Calculated distance to the site's neighbours and change in volume per atom of point defects in crystals that contain nitrogen

We collect here the distance to the site's neighbours and change in volume per atom of 11 point defects in crystals that contain nitrogen. Each value was computed with LDA using CP2K.

| crystal | crystal structure | defect | mean distance to neighbours (Å) | change in volume (%) |
|---|---|---|---|---|
| YSc4N5 | I4/mmm | 10% O | 2.313 | -0.7 |
| AlGaAsN | P3m1 | 12.5% C | 1.923 | -0.7 |
| Ga4As3N | Cm | 16.7% Ge | 2.434 | -0.3 |
| Zr3CN2 | I4/mmm | 25% O | 2.300 | -0.2 |
| Al2InPN2 | P3m1 | C-doped, cell of 24 atoms | 1.886 | -0.2 |
| InN | wurtzite | Se-doped, cell of 48 atoms | 2.089 | 0.2 |
| Al5InN6 | Cm | Ga-doped, cell of 24 atoms | 1.967 | 0.8 |
| Ti4AlN3 | P6_3/mmc | 16.7% C | 2.098 | 0.8 |
| AlN | wurtzite | 25% O | 1.968 | 3.3 |
| Si3Pb3N8 | C2 | 6.25% S | 2.245 | 5.1 |
| InBPN | P3m1 | 25% Sn | 2.250 | 5.2 |

The table shows no clear relation between the change in volume per atom and the distance to the site's neighbours.